# Volume per atom and density of crystals of space group Pmm2 that contain antimony

Below are calculated values of the volume per atom and density for 10 crystals of space group Pmm2 that contain antimony, obtained with PBE+D3(BJ) in GPAW. The mean atomic mass is not a result of the calculations but follows directly from the formula.

```
crystal     volume per atom (Å³)  mean atomic mass (u)  density (g/cm³)
AlInBiSb                    26.9                118.14            7.300
SiGeSb2Cl2                  29.0                 69.19            3.956
AlBSbAs                     20.5                 58.62            4.750
Al4SbAsP2                   22.9                 45.82            3.328
GaInSbAs                    28.6                 95.31            5.525
GaInSbP                     27.0                 84.32            5.178
AlGaSbAs                    25.9                 73.35            4.710
AlInSbAs                    28.4                 84.62            4.949
B3SbN4                      12.8                 26.28            3.400
GaSbAsN                     19.3                 70.10            6.047
```

AlInBiSb stands out with the highest density, 7.300 g/cm³, whereas the lowest value, 3.328 g/cm³, is found for Al4SbAsP2. The density and the mean atomic mass broadly rise together: a higher density usually comes with a higher mean atomic mass.

GaSbAsN and AlInSbAs go against this tendency: with a density of 6.047 g/cm³, GaSbAsN exceeds AlInSbAs (4.949 g/cm³) in this respect, yet its mean atomic mass, 70.10 u, is lower than that of AlInSbAs, 84.62 u. AlInSbAs has heavier atoms than GaSbAsN, yet it is less dense. The reason is the volume per atom, 28.4 Å³ for AlInSbAs against 19.3 Å³ for GaSbAsN, because density is the mean atomic mass divided by that volume.